The table below lists the density of states near the Fermi level and formation energy of 13 crystals that contain lead, calculated with PBE in VASP.

```
crystal             DOS within 0.2 eV of the Fermi level (states/eV per atom)  formation energy (eV/atom)
MgIrPb2O6 (Fm-3m)                                                        0.60                      -1.259
CdRh2Pb3 (Fmm2)                                                          0.54                      -0.077
YSn2Pb (P4/mmm)                                                          0.52                      -0.380
MgPb (P4/mmm)                                                            0.45                      -0.061
Fe2SnPbO6 (P4/mmm)                                                       0.40                      -1.091
AgPb (CsCl type)                                                         0.37                       0.085
LiPb (CsCl type)                                                         0.36                      -0.287
Li4Cd2SnPb (R-3m)                                                        0.33                      -0.306
Zn5Pb (R32)                                                              0.27                       0.146
AlPbO2 (P6_3/mmc)                                                        0.26                      -1.272
SrFe2PbO6 (P4/mmm)                                                       0.22                      -1.556
TiSnPb2Se6 (Pmm2)                                                        0.15                      -0.505
SiGe2Pb (P-4m2)                                                          0.11                       0.220
```

Taken across the table, density of states near the Fermi level and formation energy vary without any evident pattern between them. Crystals that contain oxygen, 4 in number, show a mean formation energy of -1.294 eV/atom, while the others show -0.129 eV/atom. The highest formation energy in the table belongs to SiGe2Pb, with 0.220 eV/atom. At the other end of the range lies SrFe2PbO6, with -1.556 eV/atom.